Crystals of two elements: mean nearest-neighbour distance, density and formation energy

Using PBE as implemented in CP2K, the mean nearest-neighbour distance, density and formation energy were computed for 16 crystals of two elements. The table summarizes these values. The mean atomic mass is not a result of the calculations. It follows directly from the chemical formula.

```
crystal            mean atomic mass (u)  mean nearest-neighbour distance (Å)  density (g/cm³)  formation energy (eV/atom)
SrB2 (P6/mmm)                      36.4                               2.2504              4.3                        0.22
AuSb4 (Ccce)                      136.8                               2.8561              8.1                        0.13
GeAs3 (Im-3m)                      74.3                               2.7327              6.0                        0.11
In2Ni (I4/mcm)                     96.1                               2.7600              8.3                       −0.10
NaS (zinc blende)                  27.5                               2.7731              1.4                       −0.11
Al4Te3 (R-3m)                      70.1                               2.9026              4.7                       −0.12
In3Te4 (Fd-3m)                    122.1                               2.9519              5.7                       −0.37
RuSi (WC type)                     64.6                               2.4800              7.9                       −0.46
Al3Ir (P6_3/mmc)                   68.3                               2.5208              7.3                       −0.65
Nb2S5 (P2/m)                       49.4                               2.3925              3.3                       −0.65
Ca2Bi (I4/mmm)                     96.4                               3.3012              4.7                       −0.78
ScPd (CsCl type)                   75.7                               2.8693              6.9                       −0.93
TaP (I4_1md)                      106.0                               2.5300             11.1                       −0.98
SnO2 (Pna2_1)                      50.2                               1.9723              3.9                       −1.10
SiO2 (P6_3/mmc)                    20.0                               1.6137              1.9                       −2.69
HfO2 (Pca2_1)                      70.2                               2.0534             10.5                       −3.59
```

A higher mean atomic mass usually goes together with a higher density in this table. A case that does not fit is that of In3Te4 and HfO2. The mean atomic mass is 122.1 u for In3Te4 and 70.2 u for HfO2, and the density is 5.7 g/cm³ and 10.5 g/cm³, so the crystal with the higher mean atomic mass here has the lower density. The lower density of In3Te4 compared with HfO2 comes from the space its atoms occupy. The volume per atom is 35.8 Å³ for In3Te4 and 11.1 Å³ for HfO2, which outweighs the heavier atoms of In3Te4. Of all the entries, NaS shows the lowest density and TaP the highest, with values of 1.4 g/cm³ and 11.1 g/cm³ respectively. A similar mean atomic mass does not guarantee a similar density. For Al4Te3 the two values are 70.1 u and 4.7 g/cm³, and for HfO2 they are 70.2 u and 10.5 g/cm³.